This table gives calculated values of the mean nearest-neighbour distance and formation energy for 10 crystals that contain niobium, with every calculation done in SevenNet at the SevenNet-l3i5 level.

```
crystal,structure,mean nearest-neighbour distance (Å),formation energy (eV/atom)
Ca2NbRuO6,P4/mmm,2.118,-2.235
GdNbO4,C2/c,1.984,-3.073
TiNbS4,Cmmm,2.420,-1.016
SrNb2C2,P2/m,2.264,0.118
NbRuN2,P-6,2.035,-0.337
NaLiNb2O6,R3,1.976,-2.436
NbSi5SnC5,Pm,1.934,0.116
TaNb2W,F-43m,2.846,-0.084
Nb2CN,P-6m2,2.229,-0.765
LiNbS3,R3c,2.383,-0.914
```

The mean nearest-neighbour distance does not follow the formation energy in any obvious pattern across this set of crystals.